Calculated volume per atom, formation energy and density of crystals of space group Cmcm that contain oxygen

Calculated values of volume per atom, formation energy and density are tabulated for 9 crystals of space group Cmcm that contain oxygen. The method is PBEsol and the program GPAW 26.7.0. The mean atomic mass needs no calculation beyond the formula itself.

| crystal | volume per atom (Å³) | formation energy (eV/atom) | mean atomic mass (u) | density (g/cm³) |
|---|---|---|---|---|
| NaVZnO4 | 11.89 | -2.0193 | 29.0 | 4.1 |
| SrZrO3 | 13.68 | -3.3856 | 45.4 | 5.5 |
| Cs2PbO3 | 22.05 | -1.2770 | 86.8 | 6.5 |
| VCdO3 | 16.04 | -1.8338 | 42.3 | 4.4 |
| PbSbClO2 | 18.31 | -1.3521 | 79.3 | 7.2 |
| MgSO4 | 11.14 | -2.0335 | 20.1 | 3.0 |
| MgSeO4 | 12.22 | -1.4636 | 27.9 | 3.8 |
| NaVNiO4 | 11.30 | -1.7738 | 28.1 | 4.1 |
| MgTeO4 | 13.25 | -1.5324 | 36.0 | 4.5 |

Where the volume per atom is larger, the mean atomic mass is mostly higher too. The tendency does not hold for VCdO3 and SrZrO3. Although VCdO3 has the larger volume per atom of the two (16.04 Å³, 13.68 Å³), its mean atomic mass of 42.3 u is lower than the 45.4 u of SrZrO3.

These results say nothing about whether every crystal listed can actually be made. Some of them exist only on paper.